In the table that follows, each of 9 films with (110) faces that contain fluorine is listed with its band gap, mean nearest-neighbour distance and surface energy, as calculated in GPAW 26.7.0 with PBEsol.

```
crystal,crystal structure,film,band gap (eV),mean nearest-neighbour distance (Å),surface energy (J/m²)
LaVN2F2(110),Imma,10.7 Å,1.470,1.8728,0.60
SrF2(110),fluorite,14.3 Å,5.636,2.4538,0.58
ZnF2(110),rutile,10.0 Å,2.982,1.9866,0.49
KF(110),rock salt,5.6 Å,4.485,2.5889,0.45
Cs2NaFeF6(110),Fm-3m,9.2 Å,0.877,2.1849,0.37
CsF(110),rock salt,17.1 Å,4.464,2.8842,0.26
NaTlGeF6(110),F-43m,11.7 Å,5.103,1.9690,0.23
Cs2SiF6(110),Fm-3m,9.4 Å,6.508,2.0163,0.16
CsBrF(110),I4/mmm,6.1 Å,2.714,2.5688,0.08
```

Of all the crystals in the table, Cs2SiF6(110) has the largest band gap, 6.508 eV, and Cs2NaFeF6(110) the smallest, 0.877 eV. In this set of crystals, knowing the band gap tells us little about the surface energy.